The data cover 9 crystals that contain aluminium. Their net spin moments per atom were computed in VASP at the MS2 level. The crystal structures had been relaxed with PBE before these calculations. The mean atomic mass follows directly from the formula of each crystal.

```
crystal   structure  mean atomic mass (u)  net moment per atom (μB)
NdAlGe       I4_1md                    81                      1.10
MnAlNiSn      F-43m                    65                      0.96
MnZnAlCu       P4mm                    53                      0.63
AlCo2Cu       P-6m2                    52                      0.71
Al5CoAg2      P-3m1                    51                      0.13
AlCo2Ni       P-6m2                    51                      0.92
Al2CoCu2        R3m                    48                      0.28
AlCo           R-3m                    43                      0.41
Al2CoNi        Imm2                    43                      0.27
```

Among these crystals, the net spin moment per atom is largest for NdAlGe (1.10 μB). It is smallest for Al5CoAg2 (0.13 μB). The net spin moment per atom and the mean atomic mass tend to rise together. Where the net spin moment per atom is larger, the mean atomic mass is mostly higher too. AlCo and Al5CoAg2 form an exception. The net spin moment per atom of AlCo is 0.41 μB, against 0.13 μB for Al5CoAg2. The mean atomic mass of AlCo is 43 u, which is lower than the 51 u of Al5CoAg2. For the 6 crystals that contain cobalt, the net spin moment per atom averages 0.45 μB. For all others it averages 0.90 μB.